Table of Debye temperature, band gap and elastic constant C11, crystals of three elements

This memo covers 10 crystals of three elements. For each, Debye temperature, band gap and elastic constant C11 were calculated with PW91, using VASP 6.6.1.

| crystal | structure | elastic Debye temperature (K) | band gap (eV) | C11 (GPa) |
|---|---|---|---|---|
| SiSn2Pb | P-4m2 | 186.2 | 0.0 | 65 |
| KCdCl3 | cubic perovskite | 223.9 | 1.8 | 57 |
| HfPtGe | half-Heusler | 269.9 | 1.1 | 206 |
| Li3AuO | Pm-3m | 326.7 | 1.1 | 83 |
| AlGa2As3 | I-4m2 | 342.9 | 0.6 | 126 |
| HfSiC2 | P-4m2 | 352.2 | 0.0 | 310 |
| TiNiSn | half-Heusler | 389.9 | 0.4 | 218 |
| Mg2AsH | P4/mmm | 455.7 | 0.0 | 112 |
| TiNiGe | half-Heusler | 471.7 | 0.6 | 237 |
| AlB2As3 | I-4m2 | 524.2 | 0.7 | 212 |

In most cases, a higher Debye temperature goes with a higher elastic constant C11. AlB2As3 and HfSiC2 do not fit. With 524.2 K against 352.2 K, AlB2As3 has the higher Debye temperature. Its elastic constant C11, 212 GPa, is nonetheless lower than that of HfSiC2, 310 GPa.